### Table of net spin moment per atom and density of states near the Fermi level for crystals of space group P-6m2 that contain selenium

This table contains 6 crystals of space group P-6m2 that contain selenium. Their net spin moment per atom and density of states near the Fermi level were computed with LDA in Quantum ESPRESSO. The crystal structures had previously been relaxed with rev-vdW-DF2.

| crystal | net moment per atom (μB) | DOS within 0.2 eV of the Fermi level (states/eV per atom) |
|---|---|---|
| ReMoSe4 | 0.0 | 0.6 |
| ReWSe4 | 0.0 | 0.6 |
| NbFeSe4 | 0.3 | 0.7 |
| VReTe2Se2 | 0.1 | 0.7 |
| NbMnSe4 | 0.2 | 0.8 |
| VTeSe | 0.2 | 1.0 |

The mean net spin moment per atom is 0.0 μB among the 3 crystals that contain rhenium and 0.2 μB among the others. A higher density of states near the Fermi level is in general accompanied by a larger net spin moment per atom. The tendency is not followed by NbMnSe4 and NbFeSe4. Although the density of states near the Fermi level of NbMnSe4 is higher (0.8 states/eV per atom against 0.7 states/eV per atom), its net spin moment per atom is smaller than that of NbFeSe4 (0.2 μB against 0.3 μB).